For 16 crystals that contain gallium, the minimum direct gap and volume per atom were calculated with PBE+D3 in CP2K 2026.2. The values are given below.

```
crystal,structure,minimum direct gap (eV),volume per atom (Å³)
Ga4AsP3,Amm2,1.13,21.3
Al2GaN3,P3m1,2.90,10.8
GaAl3N4,Cm,3.58,10.8
AlGa6As4P3,R3m,0.80,22.1
GaIn2P3,Imm2,0.71,24.1
ZnGa2S4,I-4,2.30,20.8
AlGaCu2O4,P2/m,1.21,10.7
Al2Ga3Sb3P2,Imm2,0.32,25.8
AlGaSbP,Pmm2,0.40,24.9
Ga2InN3,Imm2,0.58,13.0
GaAlSb2,P-4m2,0.45,29.7
Al3GaSb4,I-42m,0.93,29.9
AlGaSbAs,R3m,0.30,26.6
Ga4TeSe3,P3m1,0.45,26.8
GaAl3As4,I-42m,1.44,23.3
Ga3AlN4,Pm,2.24,11.4
```

- The largest minimum direct gap in the table is found for GaAl3N4 (3.58 eV), the smallest for AlGaSbAs (0.30 eV).
- As a rule, the minimum direct gap falls as the volume per atom rises in this table.
- Against the tendency, the minimum direct gap of Al3GaSb4 is larger than that of AlGaSbP (0.93 eV against 0.40 eV), although Al3GaSb4 has the larger volume per atom (29.9 Å³ against 24.9 Å³).
- An exception is also observed between GaAl3As4 and Ga2InN3. With volume per atom values of 23.3 Å³ and 13.0 Å³, the larger volume per atom belongs to GaAl3As4. However, the minimum direct gap of GaAl3As4 (1.44 eV) is larger than that of Ga2InN3 (0.58 eV).

These results do not establish that every crystal listed can be made. Some have been described only on paper.